# Point defects in crystals that contain carbon: substitution energy and distance to the site's neighbours from calculations

Each row is one of 9 point defects in crystals that contain carbon, and the columns give the substitution energy and distance to the site's neighbours. The numbers are calculated, using r2SCAN as implemented in the unnamed code.

```
crystal	crystal structure	defect	substitution energy (eV)	mean distance to neighbours (Å)
Ti6CN5	C2/m	B-doped, cell of 24 atoms	2.682	2.14
Ti3AlC	Pm-3m	Zn-doped, cell of 40 atoms	0.411	2.94
CdCN2	R-3m	B-doped, cell of 64 atoms	0.382	1.34
LiC2O2	C2/m	Si-doped, cell of 50 atoms	-0.184	1.55
SnGeSiC	R3m	N-doped, cell of 28 atoms	-0.351	1.82
HfWGeC	R3m	N-doped, cell of 28 atoms	-0.403	2.23
MgNi3C	Pm-3m	B-doped, cell of 35 atoms	-0.518	1.94
ScTaC2	R-3m	S-doped, cell of 28 atoms	-1.103	2.45
Th3B2C3	P2/m	O-doped, cell of 32 atoms	-1.716	1.39
```

Knowing the substitution energy of a crystal here doesn't let you guess its distance to the site's neighbours. There is no clear pattern between them. The substitution energy spans from -1.716 eV for O-doped Th3B2C3 up to 2.682 eV for B-doped Ti6CN5. The defects are neutral, and their energies are for atoms exchanged with the pure elements.